Here are 8 crystals that contain oxygen together with their band gaps. These values are calculated, not measured: the method is PBEsol+U, and the program is FLEUR. Before these calculations, the crystal structures had been relaxed with PBEsol. The mean atomic mass listed here follows from the formula and does not depend on the calculations.

```
crystal,mean atomic mass (u),band gap (eV)
MgAl2O4 (spinel),20.32,5.2
Al2CoO4 (spinel),25.27,3.2
ZnAl2O4 (spinel),26.19,4.0
CdAl2O4 (spinel),32.91,2.7
MnO (R-3m),35.47,1.9
Sr2NiMoO6 (Fm-3m),42.59,1.9
BaSrNiMoO6 (F-43m),47.56,2.0
Ba2NiMoO6 (Fm-3m),52.53,2.1
```

If we pick out the 4 crystals that contain aluminium, their mean band gap is 3.8 eV, compared with 2.0 eV for the remaining ones. In most rows, the band gap is smaller when the mean atomic mass is higher. This is a tendency rather than a strict rule. An exception appears with Ba2NiMoO6 and MnO. Although Ba2NiMoO6 has the higher mean atomic mass (52.53 u against 35.47 u), its band gap of 2.1 eV is larger than the 1.9 eV of MnO.